SevenNet calculations at the SevenNet-l3i5 level were carried out for 14 point defects in crystals that contain cadmium, and the resulting distance to the site's neighbours and change in volume per atom are tabulated below.

```
crystal      crystal structure                                                                defect  mean distance to neighbours (Å)  change in volume (%)
Mg3CdO4                 P4/mmm      F-doped, −1% biaxial strain in the (001) plane, cell of 32 atoms                             2.33                  2.34
CdCu2SiSe4                 I-4                                                              12.5% Mn                             2.51                  0.98
Cr2CdSe4                spinel                                                              12.5% Ti                             2.60                  0.93
Mg2Zn3CdTe6               P3m1                                                              16.7% Sb                             2.68                  0.65
ZnCdSn2O6                   R3                                            Sb-doped, cell of 40 atoms                             2.05                  0.54
Cd3Hg2Te5                  R3m                                            In-doped, cell of 30 atoms                             2.89                  0.42
CdSe                    Cmc2_1                   12.5% As, −0.8% biaxial strain in the (11-20) plane                             2.60                  0.28
CdO                  rock salt                                             N-doped, cell of 32 atoms                             2.38                  0.21
Cd2SeS                    P3m1  Hg-doped, −2.4% biaxial strain in the (0001) plane, cell of 36 atoms                             2.65                  0.11
Ti2CdPb                   Pmmm                                            Mg-doped, cell of 32 atoms                             3.01                 -0.05
MgZnCdO3                    Cm                                                              16.7% Ag                             2.27                 -0.31
Mg2Zn3CdS6                P3m1                                            Cu-doped, cell of 36 atoms                             2.33                 -1.27
Cd5Te4S                    R3m                                            Li-doped, cell of 30 atoms                             2.66                 -1.29
Cd5TeSe2S2               I-4m2                                                                20% Ga                             2.65                 -2.25
```

Of all entries, the distance to the site's neighbours is largest for Mg-doped Ti2CdPb (3.01 Å) and smallest for Sb-doped ZnCdSn2O6 (2.05 Å). No clear relation between the distance to the site's neighbours and the change in volume per atom is apparent in this table.